Calculated change in volume per atom and distance to the site's neighbours of bismuth-doped crystals

For 6 bismuth-doped crystals, the table gives the change in volume per atom and distance to the site's neighbours as calculated with PBEsol in SIESTA.

\begin{tabular}{lrrrr}
\hline
crystal & crystal structure & defect & change in volume (\%) & mean distance to neighbours (Å) \\
\hline
SrCuO2 & P4/mmm & Bi-doped, cell of 32 atoms & 3.776 & 2.202 \\
HfTeF2 & P4/mmm & Bi-doped, cell of 32 atoms & 4.142 & 2.281 \\
Li2S & Immm & Bi-doped, +3.6\% biaxial strain in the (110) plane, cell of 24 atoms & 2.785 & 2.721 \\
SnP & rock salt & Bi-doped, cell of 32 atoms & 0.946 & 2.845 \\
PbSe2 & I4/mcm & Bi-doped, cell of 24 atoms & -0.226 & 3.110 \\
K2S & antifluorite & Bi-doped, cell of 24 atoms & 5.270 & 3.446 \\
\hline
\end{tabular}

Of all crystals listed, Bi-doped K2S shows the largest distance to the site's neighbours, at 3.446 Å, while Bi-doped SrCuO2 shows the smallest, at 2.202 Å. No consistent trend links the distance to the site's neighbours to the change in volume per atom among the crystals listed.